For 8 crystals of space group P-1 that contain oxygen, we calculated the minimum direct gap and lattice parameter b with r2SCAN+D3(BJ)-ATM in the unnamed plane-wave code, and the results are listed in the table.

| crystal | minimum direct gap (eV) | b (Å) |
|---|---|---|
| H10C15O2 | 1.9 | 9.32 |
| TeH5C9ClO | 1.1 | 9.03 |
| H5SeC9ClO | 1.3 | 8.85 |
| H5C9SClO | 1.4 | 8.79 |
| NbAsO4 | 2.6 | 7.56 |
| NbAlO4 | 3.4 | 7.46 |
| V2O5 | 2.3 | 6.49 |
| H16C11O2 | 3.1 | 6.23 |

Here minimum direct gap and lattice parameter b tend to go in opposite directions: where the minimum direct gap is larger, the lattice parameter b is mostly smaller. The tendency does not hold everywhere. Take H10C15O2 and H5SeC9ClO: H10C15O2 has the larger minimum direct gap, 1.9 eV against 1.3 eV, but its lattice parameter b of 9.32 Å is larger than the 8.85 Å of H5SeC9ClO.